The values in the table are computed ones: the bulk modulus and longitudinal speed of sound of 8 crystals of space group Pm, from PET-OMat-S runs in UPET. The mean atomic mass is included for reference and is simply worked out from the formula of each crystal.

```
crystal,mean atomic mass (u),bulk modulus (GPa),longitudinal speed of sound (km/s)
Ni3IrSi4,60.1,175.7,5.95
Ni6PtIrSi8,60.3,171.4,5.85
AlGaSbN,58.1,78.9,4.81
HfCoIr2Si4,91.8,135.1,4.67
ZrNiPt2Si4,81.6,142.2,4.62
Cd10Te3Se5S2,98.3,41.9,3.42
InCuAg4Sn2,105.9,62.2,3.00
Cs3K9In2As6,71.5,12.4,2.45
```

The longitudinal speed of sound spans the range from 2.45 km/s for Cs3K9In2As6 to 5.95 km/s for Ni3IrSi4. A higher bulk modulus is usually found in the crystals with a higher longitudinal speed of sound, although not in every case. An example that breaks the trend is AlGaSbN, which has a higher longitudinal speed of sound than ZrNiPt2Si4 (4.81 km/s and 4.62 km/s) but a bulk modulus that is lower (78.9 GPa and 142.2 GPa). The mean longitudinal speed of sound is 5.27 km/s among the 4 crystals that contain silicon and 3.42 km/s among the rest. These results do not establish that all of the crystals can be made. Some of them have so far existed only on paper.